The table below lists density of states near the Fermi level, work function and maximum atomic spin moment for 10 films with (110) faces, calculated with PBE in VASP 6.6.1. The structures used were those relaxed previously with PBEsol, a separate method.

| crystal | crystal structure | film | DOS within 0.2 eV of the Fermi level (states/eV per atom) | work function (eV) | max. spin moment of an atom (μB) |
|---|---|---|---|---|---|
| ZnCo2Sn(110) | P4/mmm | 4.3 Å | 1.31 | 4.4 | 1.364 |
| Fe(110) | bcc | 17.7 Å | 1.04 | 4.8 | 2.488 |
| AlFeCo2(110) | Heusler | 4.0 Å | 1.02 | 4.7 | 2.665 |
| GaFe3(110) | – | 8 Å, Fe at the surface | 0.92 | 4.7 | 2.511 |
| AlFe(110) | – | 8 Å, Al at the surface | 0.92 | 4.6 | 2.015 |
| Fe2CoPd(110) | P4/mmm | 3.8 Å | 0.92 | 4.6 | 2.924 |
| FeCoNi2(110) | Pmmm | 8.0 Å | 0.89 | 5.1 | 2.785 |
| Fe3Si(110) | Fm-3m | 7.9 Å | 0.86 | 4.8 | 2.596 |
| FeCo(110) | CsCl type | 4.0 Å | 0.76 | 4.8 | 2.785 |
| MnGa(110) | P4/mmm | 11.3 Å | 0.65 | 4.5 | 3.038 |

A plot of the work function against the density of states near the Fermi level for these crystals would show no clear trend. The largest work function in the table is that of FeCoNi2(110), at 5.1 eV, and the smallest is that of ZnCo2Sn(110), at 4.4 eV.